### Results table: formation energy and volume per atom of crystals that contain aluminium

Calculated with r2SCAN in the unnamed code, the formation energy and volume per atom of 8 crystals that contain aluminium are collected in the table below.

```
crystal             formation energy (eV/atom)  volume per atom (Å³)
Al2Tl2CoAu (R-3m)                       0.0012                 20.97
AlGa3As2P2 (P-1)                       −0.3415                 21.87
AlGa2As2N (P3m1)                       −0.3635                 18.37
Al3B3PN5 (Amm2)                        −0.4332                 10.97
Al5GaIn2As5N3 (Pm)                     −0.5059                 18.48
Al4GaIn7N12 (P3m1)                     −0.5371                 13.43
Ti4AlN3 (P6_3/mmc)                     −1.6488                 11.25
LaAl2SbO6 (P4/mmm)                     −2.7952                 10.61
```

Where volume per atom is larger, formation energy is usually higher too. One exception: Al4GaIn7N12 has the larger volume per atom (13.43 Å³ against 10.97 Å³ for Al3B3PN5), yet its formation energy (−0.5371 eV/atom) is lower than that of Al3B3PN5 (−0.4332 eV/atom). Averaged over the 3 crystals that contain arsenic, the volume per atom is 19.57 Å³, against 13.45 Å³ for the rest. At the top of the volume per atom range sits AlGa3As2P2 with 21.87 Å³. At the bottom is LaAl2SbO6 with 10.61 Å³.